Listed here are 17 crystals that contain calcium together with their formation energy, volume per atom and density. The values come from PBEsol calculations run in VASP. Unlike the other columns, the mean atomic mass is taken from the formula, not calculated.

\begin{tabular}{lrrrrr}
\hline
crystal & structure & formation energy (eV/atom) & volume per atom (Å³) & mean atomic mass (u) & density (g/cm³) \\
\hline
CaTaB4C4 & P4/m & -0.12 & 9.0 & 31.23 & 5.79 \\
Ca2Ti2MnO8 & C2/m & -2.94 & 11.9 & 27.60 & 3.87 \\
BaCaTi2O6 & P4/mmm & -3.21 & 12.0 & 36.91 & 5.11 \\
CaLi2PbO4 & I-42m & -1.88 & 12.3 & 40.64 & 5.51 \\
CaHfNi10 & P6/mmm & -0.19 & 12.6 & 67.12 & 8.85 \\
SrCaHf2O6 & I-42m & -3.48 & 13.1 & 58.07 & 7.39 \\
BaCaRuO4 & I4mm & -2.13 & 13.6 & 48.92 & 5.96 \\
BaCaSn2O6 & Pm & -2.26 & 13.7 & 51.08 & 6.18 \\
RbCaCO3F & P-6m2 & -2.49 & 14.8 & 29.22 & 3.27 \\
CaZnCd2O4 & P3m1 & -1.57 & 15.4 & 49.28 & 5.31 \\
CaZn2Si2 & P4/nmm & -0.30 & 17.6 & 45.40 & 4.28 \\
Ca2SeSO2 & R3m & -1.73 & 18.6 & 37.20 & 3.33 \\
Ca6SiSnO2 & P4/mmm & -1.63 & 21.0 & 41.93 & 3.31 \\
Ca5Br8Cl2 & P4/n & -2.22 & 26.6 & 60.70 & 3.80 \\
CaMoSe4 & I4\_1/a & -0.64 & 26.6 & 75.32 & 4.71 \\
Ca2PBr & P-6m2 & -1.40 & 30.7 & 47.76 & 2.58 \\
Ca2Mg2As2IBr & Pmm2 & -0.97 & 33.9 & 60.68 & 2.98 \\
\hline
\end{tabular}

Among these crystals, Ca2Mg2As2IBr has the largest volume per atom (33.9 Å³) and CaTaB4C4 the smallest (9.0 Å³). On the whole, the volume per atom and the density move in opposite directions: a larger volume per atom mostly goes with a lower density. Compare BaCaSn2O6 with Ca2Ti2MnO8: the volume per atom is 13.7 Å³ for BaCaSn2O6 and 11.9 Å³ for Ca2Ti2MnO8, so BaCaSn2O6 has the larger volume per atom. Its density, however, is higher, 6.18 g/cm³ against 3.87 g/cm³. Density is mean atomic mass divided by volume per atom. For BaCaSn2O6, the mass is 51.08 u against 27.60 u for Ca2Ti2MnO8, and this difference is large enough to make BaCaSn2O6 denser despite its larger volume per atom. On average, the volume per atom is 30.4 Å³ for the 3 crystals that contain bromine, and 15.2 Å³ for the rest.